Computed values of change in volume per atom and distance to the site's neighbours for point defects in crystals that contain tungsten

Calculations with PET-MAD-S 1.6 in UPET 0.3.1 were carried out for 7 point defects in crystals that contain tungsten. The table gives the resulting change in volume per atom and distance to the site's neighbours.

| crystal | crystal structure | defect | change in volume (%) | mean distance to neighbours (Å) |
|---|---|---|---|---|
| W2C | P-31m | 16.7% Ti | -0.001 | 2.1166 |
| W3MoO12 | P4mm | Ta-doped, cell of 32 atoms | 0.955 | 1.9217 |
| WSi2 | I4/mmm | 11.1% Ti | 0.231 | 2.6002 |
| W2B | I4/mcm | 25% C | -0.968 | 2.3662 |
| WO3 | Im-3 | Nb-doped, cell of 32 atoms | 4.401 | 1.9464 |
| Cs2WCl6 | Fm-3m | Se-doped, cell of 36 atoms | 0.762 | 2.2710 |
| WGe | P2_13 | 25% P | -2.635 | 2.8215 |

Crystals with a larger distance to the site's neighbours tend to have a smaller change in volume per atom. Comparing WSi2 with 11.1% Ti with W2C with 16.7% Ti gives a counterexample. The distance to the site's neighbours is larger for WSi2 with 11.1% Ti (2.6002 Å against 2.1166 Å), while the change in volume per atom is larger (0.231 % against -0.001 %). With values of 1.9217 Å and 1.9464 Å, Ta-doped W3MoO12 and Nb-doped WO3 hardly differ in distance to the site's neighbours. Their change in volume per atom, however, is 0.955 % and 4.401 % respectively.